The table lists 7 sheets that contain indium. For each one it gives the mean nearest-neighbour distance and band gap. All values were calculated with PBE in VASP 6.6.1.

```
crystal       mean nearest-neighbour distance (Å)  band gap (eV)
AlInCdTe4                                    2.75          0.193
InSb3Te3Se2S                                 2.83          0.616
AlInCdSe4                                    2.53          0.410
In3Te2S                                      2.74          1.124
AlGaIn4S6                                    2.42          1.833
AlInCdS4                                     2.39          0.973
AlInCdO4                                     1.97          0.268
```

InSb3Te3Se2S has the largest mean nearest-neighbour distance in the table, at 2.83 Å. AlInCdO4 has the smallest, at 1.97 Å. Does the mean nearest-neighbour distance follow the band gap here? Not in any clear way.